Young's modulus, elastic constant C44 and density in crystals that contain nitrogen, computed values

Using UPET with PET-OMat-S, Young's modulus, elastic constant C44 and density were calculated for 12 crystals that contain nitrogen. The table gives the results. Calculations of this kind do not show whether all of these crystals can be made. Some exist only on paper.

```
crystal     structure  Young's modulus (GPa)  C44 (GPa)  density (g/cm³)
Sc4AlN5          I4/m                 353.46      165.0            4.179
Zr6TiN7          R-3m                 337.40      159.1            6.978
Sc4InN5        I4/mmm                 314.40      135.5            5.111
Nb5CN4           R-3m                 275.63      140.3            7.920
Zr3Hf3C2N2        R-3                 260.56      102.3            9.747
VMo2N3            P-6                 246.62       88.3            7.650
RbNbN2           R-3m                 189.71       43.3            5.723
Sc5AlN6          P31m                 188.52      124.7            3.559
Ga2InB3N6        P3m1                 162.15       90.6            5.465
Y3AlIn2N6        P31m                 119.82       51.6            5.207
NbCrN2           P3m1                 108.43       31.8            5.964
Ca6SnBiN2       Fm-3m                 101.17       46.2            4.187
```

For these entries, density and Young's modulus appear unrelated. With densities of 5.111 g/cm³ and 5.207 g/cm³, Sc4InN5 and Y3AlIn2N6 are close, but their Young's moduli of 314.40 GPa and 119.82 GPa are not.